### Crystals that contain lead: density, elastic constant C12 and Fermi velocity

For this table we took 13 crystals that contain lead and ran PBEsol calculations in VASP 6.6.1 to get their density, elastic constant C12 and Fermi velocity.

```
crystal,structure,density (g/cm³),C12 (GPa),mean Fermi velocity (×10⁵ m/s)
Zn2Pb,antifluorite,8.10,48,10.5
Ag2Pb,antifluorite,9.90,64,10.4
CdPtPb,half-Heusler,12.39,72,9.5
YCu2Pb,Heusler,9.53,71,8.7
Li3Pb,Fm-3m,5.25,23,8.4
Pb2HN,R-3m,10.59,35,8.1
NaPbO2,P4/mmm,7.94,73,7.6
In2Pb,antifluorite,7.61,37,7.6
MgPb3,Cu3Au type,9.60,41,7.6
Li2Pb,antifluorite,5.19,23,6.7
HgPbTe2,P4/mmm,9.08,47,5.8
Na2LiPb,F-43m,4.35,17,5.5
BaAlPb,P-6m2,6.33,28,5.4
```

Looking down the elastic constant C12 column, NaPbO2 came out on top with 73 GPa, while Na2LiPb was at the other end with 17 GPa. We saw elastic constant C12 follow density in the main, so that a higher density usually went with a higher elastic constant C12. Pb2HN and NaPbO2 were among the cases that broke the trend. With 10.59 g/cm³, Pb2HN had a density that was higher than the 7.94 g/cm³ of NaPbO2, and still its elastic constant C12 of 35 GPa was lower than the 73 GPa of NaPbO2.